### Calculated lattice parameter a, minimum direct gap and effective electron mass of crystals of space group R32 that contain fluorine

None of the numbers below were measured. The lattice parameter a, minimum direct gap and effective electron mass of these 6 crystals of space group R32 that contain fluorine were calculated with PBEsol in Quantum ESPRESSO 7.5.

| crystal | a (Å) | minimum direct gap (eV) | electron mass (mₑ) |
|---|---|---|---|
| RbBe2BO3F2 | 4.447 | 6.1 | 0.55 |
| KZn2BO3F2 | 4.912 | 3.9 | 0.54 |
| KMg2BO3F2 | 4.888 | 4.8 | 0.59 |
| KBe2BO3F2 | 4.424 | 6.2 | 0.58 |
| CsBe2BO3F2 | 4.465 | 6.1 | 0.50 |
| KCd2BO3F2 | 5.158 | 3.0 | 0.56 |

A larger lattice parameter a mostly comes with a smaller minimum direct gap.